**Volume per atom and density for a set of crystals that contain mercury**

The table below lists the volume per atom and density of 10 crystals that contain mercury, as calculated with r2SCAN in the unnamed code. The column of mean atomic mass is obtained from the formula of each crystal rather than from the calculations.

\begin{tabular}{lrrrr}
\hline
crystal & structure & volume per atom (Å³) & mean atomic mass (u) & density (g/cm³) \\
\hline
MnHg2ReO6 & Fm-3m & 12.141 & 74 & 10.1 \\
HgSnCO & R3m & 16.657 & 87 & 8.7 \\
AgHgPd2 & C2/m & 16.799 & 130 & 12.9 \\
HgS & rock salt & 21.021 & 116 & 9.2 \\
Hg2O & Pn-3m & 23.075 & 139 & 10.0 \\
Hg2PBr & R-3m & 24.311 & 128 & 8.7 \\
Zn2Hg2TeSe2S & P3m1 & 26.523 & 106 & 6.6 \\
GaCuHg2Te4 & I-4 & 31.107 & 131 & 7.0 \\
Mg2Hg3Te5 & I-4m2 & 34.786 & 129 & 6.2 \\
HgCdTe2 & Pmc2\_1 & 35.407 & 142 & 6.7 \\
\hline
\end{tabular}

The density and the volume per atom move in opposite directions in most cases, though not in every pair of crystals. Hg2O departs from this trend. Its density is higher than that of HgSnCO (10.0 g/cm³ against 8.7 g/cm³), yet its volume per atom is larger (23.075 Å³ against 16.657 Å³). The atoms of Hg2O are heavier on average than those of HgSnCO, at 139 u compared with 87 u. Because density equals the mean atomic mass divided by the volume per atom, this is sufficient to make Hg2O the denser of the two, even though its volume per atom is larger. Within this set, the highest density belongs to AgHgPd2 (12.9 g/cm³), while the lowest density is found for Mg2Hg3Te5 (6.2 g/cm³). A mean density of 6.6 g/cm³ is found for the 4 crystals that contain tellurium, as against 9.9 g/cm³ for the rest of the table. For MnHg2ReO6 and Hg2O the density is practically the same (10.1 g/cm³ and 10.0 g/cm³), whereas the volume per atom is not (12.141 Å³ and 23.075 Å³).